Table lists 16 films that contain sulfur with minimum direct gap, ionisation energy and electron affinity, calculated with HSE06@PBE in GPAW 26.7.0. Relaxation was done separately, with PBEsol.

```
crystal,crystal structure,film,minimum direct gap (eV),ionisation energy (eV),electron affinity (eV)
ZnSiS3(010),Cc,5.6 Å,2.798,7.13,4.4
MgZnHgS3(11-20),P3m1,6.0 Å,2.991,6.62,3.6
Ge2TeS(010),Cm,6.0 Å,1.075,4.99,4.0
GaInS3(11-20),R3c,6.4 Å,2.040,6.86,4.8
MgS(001),rock salt,15.5 Å,4.200,6.13,2.2
SrSnS3(010),Pnma,3.9 Å,3.738,7.26,3.5
Si5S2O8(100),–,"10 Å, S at the surface",2.681,5.00,3.3
Li3AuS2(010),Ibam,5.6 Å,3.106,4.78,1.7
ZnCdSeS(11-20),R3m,6.0 Å,2.778,6.42,3.6
SnSO(001),P2_13,5.7 Å,1.454,6.77,5.3
MgSnS2(001),–,"10 Å, Sn at the surface",1.314,4.74,3.4
BaCSNCl(010),P2_1/m,11.4 Å,5.228,6.28,1.1
MgCd3Se2S2(010),Cm,8.4 Å,2.715,6.60,3.9
LiYS2(11-20),R-3m,7.7 Å,3.382,5.69,2.4
Cd2PbS3(100),Imm2,8.4 Å,2.613,5.55,3.0
Ag3PS4(100),Pmn2_1,3.8 Å,3.094,6.04,3.1
```

Crystals with a larger minimum direct gap mostly have a smaller electron affinity. ZnSiS3(010) and MgSnS2(001) go against the trend. Minimum direct gap: 2.798 eV and 1.314 eV. Electron affinity: 4.4 eV and 3.4 eV, so the electron affinity of ZnSiS3(010) is larger. One more deviation concerns MgZnHgS3(11-20) and Cd2PbS3(100). Of the two, MgZnHgS3(11-20) has the larger minimum direct gap, 2.991 eV to 2.613 eV. Its electron affinity (3.6 eV) is nevertheless larger than that of Cd2PbS3(100) (3.0 eV). Of all entries, BaCSNCl(010) has the largest minimum direct gap and Ge2TeS(010) the smallest (5.228 eV and 1.075 eV).